# Current results on distance to the site's neighbours and change in volume per atom for aluminium-doped crystals

I have now computed distance to the site's neighbours and change in volume per atom for 10 aluminium-doped crystals with MACE-MPA-0, running MACE, and the results are collected in the following table.

| crystal | crystal structure | defect | mean distance to neighbours (Å) | change in volume (%) |
|---|---|---|---|---|
| Mg5Zn3O8 | C2/m | Al-doped, cell of 32 atoms | 1.973 | 0.3 |
| CoNi3Si8 | P4/mmm | Al-doped, cell of 48 atoms | 2.516 | 1.7 |
| Ga3InB2P6 | P3m1 | Al-doped, cell of 36 atoms | 2.341 | 0.2 |
| Pb7Se2S5 | P-1 | Al-doped, cell of 28 atoms | 2.788 | −0.2 |
| MgCuSn | half-Heusler | Al-doped, cell of 24 atoms | 2.624 | −1.0 |
| SiGeSn2O8 | P2 | Al-doped, cell of 48 atoms | 1.913 | −0.8 |
| ZrTiSi4 | F222 | Al-doped, cell of 36 atoms | 2.901 | 0.4 |
| IrSn2 | fluorite | Al-doped, cell of 24 atoms | 2.699 | −1.4 |
| Co4Si3Ge | R3 | Al-doped, cell of 32 atoms | 2.606 | 1.6 |
| SiGe2 | Imma | Al-doped, cell of 30 atoms | 2.470 | 0.4 |

The distance to the site's neighbours ranges from 1.913 Å for Al-doped SiGeSn2O8 to 2.901 Å for Al-doped ZrTiSi4. I looked for a trend between change in volume per atom and distance to the site's neighbours but found none that is clear in these data.